Films that contain aluminium and their mean nearest-neighbour distance and surface energy

The numbers below are calculated, not measured. They give mean nearest-neighbour distance and surface energy for 9 films that contain aluminium, from PET-OMat-S runs in UPET.

```
crystal          crystal structure    film  mean nearest-neighbour distance (Å)  surface energy (J/m²)
Al4InSb5(11-20)                R3m   4.5 Å                                 2.66                  0.410
AlFeF5(100)                   Immm   3.6 Å                                 1.81                  0.460
EuAl2Si2(11-20)              P-3m1   8.4 Å                                 2.59                  0.905
Al2GaAsP2(010)                Imm2  11.7 Å                                 2.38                  0.910
AlWMo2N4(010)                   Cm   7.7 Å                                 1.92                  1.195
Mn2AlGa(110)                  Pmmm  13.0 Å                                 2.61                  1.408
AlIn2N3(010)                  Imm2  20.3 Å                                 1.99                  1.479
Al2InN3(11-20)                P3m1   9.8 Å                                 1.90                  1.503
ZrHfAl6(100)                  I4mm   9.9 Å                                 2.83                  1.606
```

There is no clear trend between surface energy and mean nearest-neighbour distance in these crystals.